Computed surface energy and mean nearest-neighbour distance for a set of films with (101) faces that contain sulfur

The table lists the surface energy and mean nearest-neighbour distance of 7 films with (101) faces that contain sulfur, calculated with PET-OMat-S in UPET.

| crystal | crystal structure | film | surface energy (J/m²) | mean nearest-neighbour distance (Å) |
|---|---|---|---|---|
| PtS(101) | P4_2/mmc | 12.1 Å | 0.802 | 2.298 |
| Bi2SO2(101) | I4/mmm | 7.4 Å | 0.312 | 2.308 |
| SrCu2S2(101) | I4/mmm | 10.7 Å | 0.529 | 2.463 |
| SrAlGaS4(101) | P4/nbm | 9.2 Å | 0.603 | 2.327 |
| NiS(101) | P4_2/mmc | 8.5 Å | 0.690 | 2.155 |
| KNi2S2(101) | I4/mmm | 7.3 Å | 0.228 | 2.395 |
| LiCuS(101) | P4_2/mmc | 9.5 Å | 0.271 | 2.348 |

Crystals with a larger mean nearest-neighbour distance tend to have a lower surface energy. One deviation is found for SrCu2S2(101) and LiCuS(101). The mean nearest-neighbour distance is 2.463 Å for SrCu2S2(101) and 2.348 Å for LiCuS(101), while the surface energy is 0.529 J/m² and 0.271 J/m², so the surface energy of SrCu2S2(101) is higher despite its larger mean nearest-neighbour distance. A similar mean nearest-neighbour distance does not imply a similar surface energy, as seen for PtS(101) (2.298 Å, 0.802 J/m²) and Bi2SO2(101) (2.308 Å, 0.312 J/m²). At the upper end of the range of surface energy lies PtS(101) with 0.802 J/m². At the lower end lies KNi2S2(101) with 0.228 J/m².